Calculated minimum direct gaps of crystals that contain antimony

The following values of minimum direct gaps were calculated for 12 crystals that contain antimony with LDA, using VASP 6.6.1. All structures were relaxed with PBE+D3(BJ) before these calculations. No calculation is involved in the mean atomic mass, which is determined by the formula.

| crystal | minimum direct gap (eV) | mean atomic mass (u) |
|---|---|---|
| TaSbBr8 (P2/m) | 0.38 | 94.19 |
| Sb2Br3Cl3 (Pm) | 2.82 | 73.70 |
| Sb2S3 (C2/m) | 0.74 | 67.94 |
| BiSbN2F2 (C2/c) | 1.90 | 66.12 |
| BiSbS2I2 (Pmc2_1) | 1.54 | 108.11 |
| Bi2Sb2Te5S (Pm) | 0.31 | 133.15 |
| Sb2Te2Se (R3m) | 0.17 | 115.54 |
| SnSb2O6 (R3) | 1.90 | 50.91 |
| TaSbF8 (P2/m) | 2.49 | 45.47 |
| BiSbS3 (P2_1/m) | 0.36 | 85.38 |
| Sb2Se3 (Pnma) | 0.74 | 96.09 |
| Sb2O3 (Pccn) | 1.84 | 58.30 |

The minimum direct gap ranges from 0.17 eV for Sb2Te2Se to 2.82 eV for Sb2Br3Cl3. As a rule, though with exceptions, the crystals with a higher mean atomic mass have a smaller minimum direct gap. The tendency does not hold for Sb2Br3Cl3 and Sb2O3. Although Sb2Br3Cl3 has the higher mean atomic mass, 73.70 u compared with 58.30 u, its minimum direct gap of 2.82 eV is larger than the 1.84 eV of Sb2O3.